## Calculated density, volume per atom and density of states near the Fermi level for crystals of space group Imm2 that contain nitrogen

We ran r2SCAN calculations in VASP 6.6.1 for 17 crystals of space group Imm2 that contain nitrogen. The table shows the resulting density, volume per atom and density of states near the Fermi level. The column for mean atomic mass comes from the formula alone.

| crystal | density (g/cm³) | volume per atom (Å³) | mean atomic mass (u) | DOS within 0.2 eV of the Fermi level (states/eV per atom) |
|---|---|---|---|---|
| Ta3WN2 | 16.21 | 12.88 | 125.8 | 0.4 |
| Hf4NbC3N2 | 12.20 | 11.85 | 87.1 | 0.2 |
| Ga5Sb4N | 5.74 | 24.59 | 85.0 | 0.1 |
| Hf3VN4 | 12.29 | 10.85 | 80.3 | 0.4 |
| GaIn2SbN2 | 6.53 | 19.03 | 74.9 | 0.1 |
| Hf2TiCN2 | 10.99 | 11.21 | 74.1 | 0.3 |
| Hf2Ti2WN5 | 11.19 | 10.48 | 70.7 | 0.4 |
| TaNb2CN2 | 10.25 | 10.98 | 67.8 | 0.3 |
| TaNb3N4 | 9.86 | 10.85 | 64.5 | 0.1 |
| Zr2TaNb2N5 | 9.14 | 11.24 | 61.9 | 0.4 |
| ZrNb2CN2 | 7.68 | 11.42 | 52.8 | 0.3 |
| Al3WN2 | 7.14 | 11.35 | 48.8 | 0.4 |
| Nb2CrCN2 | 7.41 | 10.37 | 46.3 | 0.4 |
| ZrTiNbN3 | 7.01 | 10.82 | 45.7 | 0.4 |
| Ti3MoCN | 5.72 | 12.86 | 44.3 | 0.4 |
| Ti3Nb2C2N3 | 6.39 | 10.28 | 39.5 | 0.4 |
| B5As2N3 | 4.69 | 8.71 | 24.6 | 0.0 |

The highest density in the table belongs to Ta3WN2, at 16.21 g/cm³. The lowest belongs to B5As2N3, at 4.69 g/cm³. Crystals with a higher density mostly have a higher mean atomic mass as well. Zr2TaNb2N5 breaks the pattern when set beside Ga5Sb4N. Its density is higher (9.14 g/cm³ against 5.74 g/cm³). Its mean atomic mass, however, is lower (61.9 u against 85.0 u). The atoms of Ga5Sb4N are heavier than those of Zr2TaNb2N5. Even so, Ga5Sb4N is less dense. Each atom of Ga5Sb4N takes up 24.59 Å³, while each atom of Zr2TaNb2N5 takes up 11.24 Å³. The larger volume per atom fully accounts for the lower density. Among the entries, 4 contain hafnium. Their density averages 11.67 g/cm³, while the other crystals average 7.98 g/cm³.